**Formation energy and band gap of crystals that contain gallium**

Values of formation energy and band gap were computed with PBE in Quantum ESPRESSO 7.5 for 18 crystals that contain gallium. They are listed below. The column of mean atomic mass is derived from the formula of each crystal rather than calculated.

| crystal | formation energy (eV/atom) | mean atomic mass (u) | band gap (eV) |
|---|---|---|---|
| Al3Ga4InO12 (P-3m1) | -2.0719 | 33.33 | 2.23 |
| Zn2Ga2O5 (P6_3/mmc) | -1.5983 | 38.91 | 1.05 |
| Y2Sc4GaN7 (R3m) | -1.5310 | 37.53 | 0.25 |
| YSc9Ga2N12 (C2/m) | -1.5297 | 33.38 | 0.44 |
| AlGaO3 (cubic perovskite) | -1.5172 | 28.94 | 0.00 |
| Ga2Cd3GeO8 (Cm) | -1.3446 | 48.38 | 0.37 |
| ScAlGaInS6 (R3) | -0.9588 | 44.88 | 1.60 |
| Al3GaIn2P2N4 (P1) | -0.5003 | 41.52 | 1.37 |
| Ga5Sb2As2P (Imm2) | -0.2591 | 77.30 | 0.00 |
| Ga2In5As3P4 (R3m) | -0.2391 | 75.87 | 0.00 |
| Al5GaAs5P (P3m1) | -0.2123 | 50.85 | 0.00 |
| Ga7Sb4P3 (Imm2) | -0.2108 | 76.29 | 0.00 |
| Ga4In4Sb4As3P (P3m1) | -0.1888 | 92.56 | 0.00 |
| Ga2In3Sb2As3 (R3m) | -0.1830 | 95.22 | 0.00 |
| Ga3InSb2P2 (Pm) | -0.1646 | 78.68 | 0.00 |
| Al2GaInSb4 (P1) | -0.1465 | 90.69 | 0.23 |
| Ga3Sb2As4P (R3m) | -0.0382 | 78.34 | 0.00 |
| GaBi (P4/mmm) | 0.0836 | 139.35 | 0.00 |

GaBi has the highest formation energy (0.0836 eV/atom) and Al3Ga4InO12 the lowest (-2.0719 eV/atom). There is a tendency for the formation energy to be higher in crystals whose mean atomic mass is higher. One exception is Zn2Ga2O5. Its mean atomic mass is higher than that of AlGaO3 (38.91 u against 28.94 u), but its formation energy, -1.5983 eV/atom, is lower than that of AlGaO3, -1.5172 eV/atom. The same kind of exception occurs for Ga4In4Sb4As3P and Ga3Sb2As4P. Although Ga4In4Sb4As3P has the higher mean atomic mass of the two (92.56 u against 78.34 u), its formation energy is lower: -0.1888 eV/atom against -0.0382 eV/atom. Averaged over the 4 crystals that contain oxygen, the formation energy is -1.6330 eV/atom, compared with -0.4342 eV/atom for the remaining crystals.